Crystals of space group P4/nmm compared by elastic constant C12, elastic constant C13 and lattice parameter a

The table below lists the elastic constant C12, elastic constant C13 and lattice parameter a of 7 crystals of space group P4/nmm, calculated with PBEsol in CP2K 2026.2.

```json
[
  {"crystal": "WO3", "C12 (GPa)": 206.3, "C13 (GPa)": 97.80, "a (Å)": 5.30},
  {"crystal": "CsLiSe", "C12 (GPa)": 9.3, "C13 (GPa)": 12.74, "a (Å)": 4.67},
  {"crystal": "LaTeF", "C12 (GPa)": 61.9, "C13 (GPa)": 57.74, "a (Å)": 4.28},
  {"crystal": "LaClO", "C12 (GPa)": 52.3, "C13 (GPa)": 58.19, "a (Å)": 4.10},
  {"crystal": "NbSiBi", "C12 (GPa)": 88.1, "C13 (GPa)": 75.85, "a (Å)": 3.74},
  {"crystal": "NbSiAs", "C12 (GPa)": 101.5, "C13 (GPa)": 84.32, "a (Å)": 3.50},
  {"crystal": "ZrAg", "C12 (GPa)": 100.9, "C13 (GPa)": 100.20, "a (Å)": 3.45}
]
```

Of the crystals in the table, WO3 has the highest elastic constant C12, 206.3 GPa, and CsLiSe the lowest, 9.3 GPa. On the whole, crystals with a higher elastic constant C13 also tend to have a higher elastic constant C12, although the trend is not without exceptions. Looking closely, LaClO and LaTeF do not fit the pattern. The elastic constant C13 is 58.19 GPa for LaClO and 57.74 GPa for LaTeF, while the elastic constant C12 is 52.3 GPa for LaClO and 61.9 GPa for LaTeF, so the elastic constant C12 of LaClO is lower.